**Crystals of space group R3m that contain selenium, with computed elastic constant C12 and Poisson's ratio**

Calculations with PET-MAD-S 1.6 in UPET were carried out for 8 crystals of space group R3m that contain selenium, and the resulting elastic constant C12 and Poisson's ratio are tabulated below.

```
crystal	C12 (GPa)	Poisson's ratio
Mg4CdSe2S3	44	0.3459
NaAsTeSe	35	0.3359
NaSbTeSe	21	0.2693
ZnHg4Se5	37	0.3582
Mg3ZnTe3Se	29	0.3346
NaYTeSe	19	0.2272
CuGeAsSe	48	0.2982
NaBiTeSe	20	0.2586
```

At one end of the range lies ZnHg4Se5, whose Poisson's ratio of 0.3582 is the highest in the table. At the other end lies NaYTeSe, with 0.2272. A tendency can be seen in the table: where the elastic constant C12 is higher, the Poisson's ratio is usually higher too. If CuGeAsSe is compared with NaAsTeSe, the tendency is seen to be reversed. The elastic constant C12 of CuGeAsSe (48 GPa) is higher than that of NaAsTeSe (35 GPa), whereas its Poisson's ratio (0.2982) is lower than that of NaAsTeSe (0.3359). For NaAsTeSe 0.3359, NaSbTeSe 0.2693, NaBiTeSe 0.2586, the Poisson's ratio is seen to fall with each step down the group of the element that is varied.